Results for crystals of space group C2 that contain nitrogen: mean nearest-neighbour distance, Young's modulus and formation energy

The values of mean nearest-neighbour distance, Young's modulus and formation energy shown here for 11 crystals of space group C2 that contain nitrogen were obtained from calculations with PET-OMat-S+D3(BJ), run in UPET. The mean atomic mass depends only on the formula of a crystal and is therefore not part of the calculated results.

```
crystal	mean atomic mass (u)	mean nearest-neighbour distance (Å)	Young's modulus (GPa)	formation energy (eV/atom)
AlB5As3N3	29.0	1.637	80.9	-0.16
Si3Sn3N8	39.5	1.800	196.1	-0.48
ScAlN2	25.0	2.065	393.0	-1.67
YSc3Al2N6	30.1	2.098	286.6	-1.71
Sc3Ga2InN6	39.4	2.162	283.3	-1.05
Y2Sc3AlN6	35.3	2.180	267.5	-1.82
TaNbN2	75.5	2.207	564.2	-1.25
Sc3GaIn2N6	43.2	2.209	280.8	-1.00
ScInN2	46.9	2.251	277.2	-0.96
YScN2	40.5	2.281	321.8	-1.98
In5As3N2	82.7	2.327	83.1	-0.04
```

Of all the entries, In5As3N2 reaches the largest mean nearest-neighbour distance and AlB5As3N3 the smallest, with 2.327 Å and 1.637 Å respectively. There is a general tendency for a larger mean nearest-neighbour distance to go with a higher mean atomic mass. The comparison of YScN2 with TaNbN2 runs against the tendency: the mean nearest-neighbour distance of YScN2 is larger (2.281 Å against 2.207 Å), whereas its mean atomic mass is lower (40.5 u against 75.5 u).